### Crystals of the Cu3Au type: volume per atom, formation energy and density

For 6 crystals of the Cu3Au type we ran MS2 calculations in VASP. The table shows the resulting volume per atom, formation energy and density.

| crystal | volume per atom (Å³) | formation energy (eV/atom) | density (g/cm³) |
|---|---|---|---|
| Pd3Sn | 15.7 | -0.589 | 11.61 |
| Pt3Sn | 15.9 | -0.453 | 18.38 |
| Ag3Au | 16.8 | -0.049 | 12.90 |
| Ti3Sn | 17.7 | -0.337 | 6.17 |
| Nb3Sn | 18.6 | -0.192 | 8.86 |
| Mg3Sn | 22.1 | -0.163 | 3.60 |

Mg3Sn comes out on top in volume per atom, at 22.1 Å³, while Pd3Sn sits at the bottom with 15.7 Å³. On the whole, a higher density goes with a smaller volume per atom in this table. Expect some exceptions.

Not every pair follows this. For Pt3Sn the density is 18.38 g/cm³ and the volume per atom is 15.9 Å³. For Pd3Sn they are 11.61 g/cm³ and 15.7 Å³. So the higher density here comes with the larger volume per atom. Although the atoms of Pt3Sn take up more room than those of Pd3Sn, Pt3Sn is the denser of the two. Its mean atomic mass of 175.99 u, against 109.49 u for Pd3Sn, more than makes up for the larger volume per atom.